**Point defects in crystals that contain cobalt compared by defect formation energy, maximum atomic spin moment and density of states near the Fermi level**

Values of defect formation energy, maximum atomic spin moment and density of states near the Fermi level were computed with PBEsol in VASP for 9 point defects in crystals that contain cobalt. They are listed below.

<table>
<tr><th>crystal</th><th>crystal structure</th><th>defect</th><th>defect formation energy (eV)</th><th>max. spin moment of an atom (μB)</th><th>DOS within 0.4 eV of the Fermi level (states/eV per atom)</th></tr>
<tr><td>FeCo2NiB4</td><td>Amm2</td><td>N interstitial, cell of 25 atoms</td><td>3.801</td><td>0.929</td><td>0.48</td></tr>
<tr><td>BaCoO3</td><td>P6_3/mmc</td><td>Co vacancy, cell of 29 atoms</td><td>5.131</td><td>1.286</td><td>0.48</td></tr>
<tr><td>CrCo3Si4</td><td>R3</td><td>Co vacancy, cell of 31 atoms</td><td>1.569</td><td>0.789</td><td>0.75</td></tr>
<tr><td>Fe6CoPt</td><td>P4/mmm</td><td>Pt vacancy, cell of 31 atoms</td><td>2.306</td><td>2.742</td><td>0.77</td></tr>
<tr><td>Co</td><td>fcc</td><td>C interstitial, cell of 28 atoms</td><td>0.406</td><td>1.685</td><td>1.12</td></tr>
<tr><td>Co2NiPt</td><td>Pmmm</td><td>Ni-on-Co antisite, cell of 32 atoms</td><td>-0.020</td><td>1.764</td><td>1.18</td></tr>
<tr><td>MnCoNi6</td><td>P4/mmm</td><td>Co vacancy, cell of 31 atoms</td><td>1.422</td><td>3.195</td><td>1.22</td></tr>
<tr><td>Mn2Fe2Co</td><td>I4mm</td><td>Mn vacancy (next to 4 Co and 4 Fe), cell of 24 atoms</td><td>2.232</td><td>2.378</td><td>1.24</td></tr>
<tr><td>CoPt</td><td>P4/mmm</td><td>Pt vacancy, cell of 31 atoms</td><td>2.204</td><td>1.882</td><td>1.25</td></tr>
</table>

Crystals with a larger maximum atomic spin moment mostly also have a higher density of states near the Fermi level. This does not hold for the Pt vacancy in Fe6CoPt and the Ni-on-Co antisite in Co2NiPt: the Pt vacancy in Fe6CoPt has the larger maximum atomic spin moment of the two, 2.742 μB compared with 1.764 μB, while its density of states near the Fermi level of 0.77 states/eV per atom is lower than the 1.18 states/eV per atom of the Ni-on-Co antisite in Co2NiPt. The Co vacancy in MnCoNi6 and the Pt vacancy in CoPt form another exception. Although the Co vacancy in MnCoNi6 has a larger maximum atomic spin moment than the Pt vacancy in CoPt (3.195 μB and 1.882 μB), the density of states near the Fermi level of the Co vacancy in MnCoNi6 (1.22 states/eV per atom) is lower than that of the Pt vacancy in CoPt (1.25 states/eV per atom).